**Calculated surface energy and band gap of films that contain arsenic**

Using VASP at the LDA level, I obtained the surface energy and band gap for 13 films that contain arsenic, as tabulated below.

| crystal | crystal structure | film | surface energy (J/m²) | band gap (eV) |
|---|---|---|---|---|
| CdHgAsI(11-20) | R3m | 4.4 Å | 0.185 | 2.3 |
| Ga2InAs3(100) | Imm2 | 4.1 Å | 0.607 | 1.4 |
| GaAl3As4(11-20) | R3m | 8.0 Å | 0.865 | 1.0 |
| GaInSbAs(11-20) | P3m1 | 8.5 Å | 0.388 | 1.0 |
| AlGa2In2As5(010) | Cm | 8.2 Å | 0.717 | 1.0 |
| Ga3Sb2As(100) | I-4m2 | 8.4 Å | 0.673 | 0.4 |
| GaInAsP(11-20) | R3m | 6.1 Å | 0.729 | 0.3 |
| CeRhAs(010) | Pnma | 4.3 Å | 1.445 | 0.2 |
| CuAsS(100) | Pnma | 16.8 Å | 0.615 | 0.0 |
| SrAgAs(11-20) | P6_3/mmc | 6.7 Å | 1.081 | 0.0 |
| PdAs2(001) | Pa-3 | 11.9 Å | 1.085 | 0.0 |
| NbAs(110) | I4_1md | 7.3 Å | 2.300 | 0.0 |
| CrCoAs(100) | P4/nmm | 7.0 Å | 2.153 | 0.0 |

Across the table, the surface energy and the band gap broadly move in opposite directions. An exception: GaAl3As4(11-20) has a higher surface energy than CuAsS(100) (0.865 J/m² against 0.615 J/m²), yet its band gap of 1.0 eV is larger than the 0.0 eV of CuAsS(100). Ga2InAs3(100) and CuAsS(100) have nearly the same surface energy (0.607 J/m² and 0.615 J/m²) but clearly different band gaps (1.4 eV and 0.0 eV). Averaged over the 6 crystals that contain gallium, the surface energy is 0.663 J/m². The remaining crystals average 1.266 J/m².